For 10 hafnium-doped crystals, the substitution energy, distance to the site's neighbours and change in volume per atom were calculated with PET-MAD-S 1.6 using UPET. The results are tabulated below.

```
crystal	crystal structure	defect	substitution energy (eV)	mean distance to neighbours (Å)	change in volume (%)
Ti8C5	R-3m	Hf-doped, cell of 26 atoms	0.28	2.2093	1.2
TaWMoN3	P3m1	Hf-doped, cell of 24 atoms	-3.79	2.2340	1.2
TiTa2NbC4	R3m	Hf-doped, cell of 32 atoms	-0.06	2.2552	1.2
Ru	hcp	Hf-doped, cell of 36 atoms	-0.68	2.7379	1.3
Ta2W	P4/mmm	Hf-doped, cell of 24 atoms	0.23	2.9118	0.8
Ti3Pt	Pm-3n	Hf-doped, cell of 32 atoms	0.33	2.9646	1.0
YB6	Pm-3m	Hf-doped, cell of 56 atoms	4.07	2.9776	-0.7
Ti2Pd	I4/mmm	Hf-doped, cell of 27 atoms	0.08	2.9808	1.2
LaTe	rock salt	Hf-doped, cell of 32 atoms	3.35	3.0276	-1.8
CaMg2	P6_3/mmc	Hf-doped, cell of 36 atoms	1.81	3.5598	-3.0
```

Where the substitution energy was higher, the change in volume per atom was usually smaller. Hf-doped YB6 and Hf-doped CaMg2 went against this tendency. Hf-doped YB6 had the higher substitution energy (4.07 eV against 1.81 eV), yet its change in volume per atom (-0.7 %) was larger than that of Hf-doped CaMg2 (-3.0 %). Hf-doped YB6 had the highest substitution energy, at 4.07 eV, and Hf-doped TaWMoN3 the lowest, at -3.79 eV. Defect energies were given for neutral defects, with atoms exchanged against the pure elements.